Crystals of space group Pm-3m: effective hole mass, Debye temperature, Young's modulus and bulk modulus

Using SIESTA with PBE, the effective hole mass, Debye temperature, Young's modulus and bulk modulus were calculated for 6 crystals of space group Pm-3m, and the results are collected in the table below.

```
crystal   hole mass (mₑ)  elastic Debye temperature (K)  Young's modulus (GPa)  bulk modulus (GPa)
RbK3H4               1.1                         272.63                   24.4                  14
Ba4SeS3              0.5                         239.62                   60.7                  41
Na3LiH4              1.0                         581.66                   51.8                  25
Ba4Se3S              0.5                         220.67                   57.1                  38
Cu4Br3Cl             0.7                         170.25                   29.3                  52
Li4I3Br              0.9                         220.09                   37.6                  23
```

When the crystals are compared, those with a larger effective hole mass usually show a lower Young's modulus, though there may be exceptions. An exception is Na3LiH4: its effective hole mass is larger than that of Cu4Br3Cl (1.0 mₑ against 0.7 mₑ), yet its Young's modulus is higher (51.8 GPa against 29.3 GPa).